What follows is a table of 7 crystals that contain copper. The maximum zone-centre phonon frequency without LO shift, minimum direct gap, minimum optical phonon frequency and bulk modulus in it were calculated at the SG4 level with VASP 6.6.1.

```
crystal,structure,"max. phonon at Γ, no LO shift (cm⁻¹)",minimum direct gap (eV),min. optical phonon at Γ (cm⁻¹),bulk modulus (GPa)
ScCuSe2,I-42d,282,1.3,28,65.46
Ga3CuP2Te2,P-4m2,341,0.3,47,69.93
AlCuTe2,Pmn2_1,347,0.3,40,55.70
Ga3CuP2Se2,P-4m2,365,0.5,51,77.95
Ga3CuP2S2,P-4m2,384,0.8,67,86.69
InCu2BSe4,I-4,538,0.6,53,78.51
Ba2Cu2O3,C2/m,758,2.0,51,48.66
```

If you sort by bulk modulus, Ga3CuP2S2 comes out on top with 86.69 GPa and Ba2Cu2O3 at the bottom with 48.66 GPa. Looking down the columns, crystals with a higher bulk modulus usually also show a higher minimum optical phonon frequency. ScCuSe2 and Ba2Cu2O3 go against the trend. The bulk modulus is higher for ScCuSe2 (65.46 GPa versus 48.66 GPa), but the minimum optical phonon frequency of ScCuSe2 (28 cm⁻¹) is lower than that of Ba2Cu2O3 (51 cm⁻¹). Among the 3 crystals that contain gallium, the mean bulk modulus is 78.19 GPa. The remaining crystals give 62.08 GPa. Take Ga3CuP2S2 86.69 GPa, Ga3CuP2Se2 77.95 GPa, Ga3CuP2Te2 69.93 GPa. Only one element changes, moving down the periodic table, and the bulk modulus goes down at each step.